Volume per atom, band gap, density and formation energy of crystals of space group R3m that contain bromine from calculation

In the following table you will find 10 crystals of space group R3m that contain bromine together with their volume per atom, band gap, density and formation energy. All of these numbers were calculated with PBEsol in VASP 6.6.1.

```
crystal      volume per atom (Å³)  band gap (eV)  density (g/cm³)  formation energy (eV/atom)
NiAgPBr                      17.7            0.0            6.490                       −0.10
TlSbPBr                      27.4            0.0            6.610                       −0.29
CuAgBr2                      24.9            0.3            5.523                       −0.34
MgHgPBr                      28.2            0.0            4.943                       −0.43
MgZnAsBr                     27.1            0.0            3.743                       −0.46
K2SeI3Br3                    35.3            0.9            4.059                       −0.94
K2WI3Br3                     34.3            0.0            4.750                       −0.96
K2TeI3Br3                    38.5            1.5            3.963                       −1.03
Cs2SnBr3Cl3                  33.2            1.8            4.066                       −1.50
RbYBr2Cl2                    31.1            4.0            3.600                       −2.06
```

Of all the crystals here, K2TeI3Br3 has the largest volume per atom (38.5 Å³), while NiAgPBr has the smallest (17.7 Å³). A higher formation energy usually goes with a smaller volume per atom here. K2SeI3Br3 and RbYBr2Cl2 go against this: with −0.94 eV/atom against −2.06 eV/atom, K2SeI3Br3 has the higher formation energy, while its volume per atom (35.3 Å³) is larger than that of RbYBr2Cl2 (31.1 Å³). The mean volume per atom is 36.0 Å³ for the 3 crystals that contain iodine and 27.1 Å³ for all other crystals here.

With PBEsol, the calculated band gaps usually come out smaller than the measured values.